# Minimum direct gap and mean nearest-neighbour distance computed for crystals that contain sodium

This table contains calculated values of the minimum direct gap and mean nearest-neighbour distance for 13 crystals that contain sodium. The calculations were made with PBEsol in VASP.

| crystal | structure | minimum direct gap (eV) | mean nearest-neighbour distance (Å) |
|---|---|---|---|
| NaMgHI2 | P2/m | 3.1 | 2.6350 |
| NaAsF4 | Cmcm | 4.5 | 1.8984 |
| NaSbTe2 | P3m1 | 0.4 | 2.8807 |
| NaZnP | half-Heusler | 0.6 | 2.6213 |
| NaScZr2O6 | Pmm2 | 3.3 | 2.0646 |
| Na2LiAlF6 | Fm-3m | 6.7 | 1.9920 |
| NaTlSb2S4 | C2/m | 0.7 | 2.6984 |
| NaSb | P2_1/c | 0.6 | 3.0350 |
| NaRePb2O6 | Fm-3m | 1.4 | 2.1100 |
| Na2SbNO6 | R32 | 2.0 | 1.7068 |
| NaScF4 | R-3m | 6.3 | 2.1240 |
| NaAgB2Se4 | I422 | 1.0 | 2.2564 |
| NaLi2AgH8N4 | C2 | 2.8 | 1.3079 |

The minimum direct gap ranges from 0.4 eV for NaSbTe2 to 6.7 eV for Na2LiAlF6. The mean nearest-neighbour distance mostly decreases as the minimum direct gap increases.

An exception is NaScF4: its minimum direct gap is larger than that of Na2SbNO6 (6.3 eV against 2.0 eV), yet its mean nearest-neighbour distance is larger (2.1240 Å against 1.7068 Å). The 3 crystals that contain fluorine have a mean minimum direct gap of 5.8 eV, the others one of 1.6 eV.